Minimum optical phonon frequency, maximum zone-centre phonon frequency without LO shift and mean nearest-neighbour distance for a set of crystals that contain tungsten

For 10 crystals that contain tungsten, the table gives minimum optical phonon frequency, maximum zone-centre phonon frequency without LO shift and mean nearest-neighbour distance. The values come from MACE-MPA-0 calculations run in MACE. Unlike the other columns, the mean atomic mass needs no calculation beyond the formula.

```
crystal          min. optical phonon at Γ (cm⁻¹)  max. phonon at Γ, no LO shift (cm⁻¹)  mean atomic mass (u)  mean nearest-neighbour distance (Å)
NbW5 (Cmmm)                                   59                                 220.0                168.68                                2.746
TaNbW2 (P4/mmm)                              135                                 220.9                160.38                                2.811
TaAl6W (C2/m)                                123                                 368.5                 65.84                                2.631
TaW5N6 (P3m1)                                 32                                 502.2                 98.68                                1.994
IrWO4 (P2_1/c)                                96                                 579.6                 73.34                                2.005
CrW2CN2 (Imm2)                              -214                                 601.6                 76.62                                2.051
Ta6WC7 (C2/m)                                 42                                 609.7                 96.69                                2.209
WMoSi2C4 (P3m1)                              -65                                 716.2                 48.00                                1.923
TiV2WO8 (Pm)                                 -41                                 720.3                 38.47                                1.920
W3MoO12 (Pmm2)                               -84                                 972.9                 52.47                                1.867
```

Crystals with a higher maximum zone-centre phonon frequency without LO shift mostly have a smaller mean nearest-neighbour distance. Compare Ta6WC7 with TaW5N6. Ta6WC7 has the higher maximum zone-centre phonon frequency without LO shift, 609.7 cm⁻¹ against 502.2 cm⁻¹, and still its mean nearest-neighbour distance of 2.209 Å is larger than the 1.994 Å of TaW5N6. Of all entries, TaNbW2 has the largest mean nearest-neighbour distance (2.811 Å) and W3MoO12 the smallest (1.867 Å). In the table, phonon frequencies below zero are imaginary frequencies written as negative numbers. Where they appear, the structure is not stable as given.